The table below lists the lattice parameter b, lattice parameter c, formation energy and band gap on the k-point mesh of 9 crystals of space group Ima2 that contain fluorine, calculated with PBE+U in VASP 6.6.1. A gap below 0.1 eV counts as zero.

| crystal | b (Å) | c (Å) | formation energy (eV/atom) | gap on the k-point mesh (eV) |
|---|---|---|---|---|
| Na2ZnFeF7 | 7.624 | 7.33 | −2.804 | 2.99 |
| Na2VFeF7 | 7.691 | 7.38 | −2.999 | 1.94 |
| Na2InCoF7 | 7.763 | 7.54 | −2.794 | 2.46 |
| Na2ScMnF7 | 7.782 | 7.62 | −3.462 | 3.60 |
| Li2ZnCrF7 | 6.804 | 7.63 | −2.965 | 3.82 |
| Na2NiBiF7 | 7.847 | 7.74 | −2.745 | 4.14 |
| ZnCrTl2F7 | 8.471 | 7.75 | −2.586 | 2.79 |
| VZnTl2F7 | 8.506 | 7.79 | −2.647 | 2.33 |
| Na2MnTlF7 | 7.835 | 7.82 | −2.693 | 0.81 |

Of all entries, Na2MnTlF7 has the largest lattice parameter c and Na2ZnFeF7 the smallest lattice parameter c, at 7.82 Å and 7.33 Å respectively. In the majority of cases, the crystals of larger lattice parameter b are also those of larger lattice parameter c. Na2VFeF7 and Li2ZnCrF7 go against this tendency. Na2VFeF7 has the larger lattice parameter b of the two (7.691 Å against 6.804 Å). Yet its lattice parameter c is smaller: 7.38 Å against 7.63 Å. The mean lattice parameter c is 7.79 Å for the 3 entries that contain thallium and 7.54 Å for all other entries.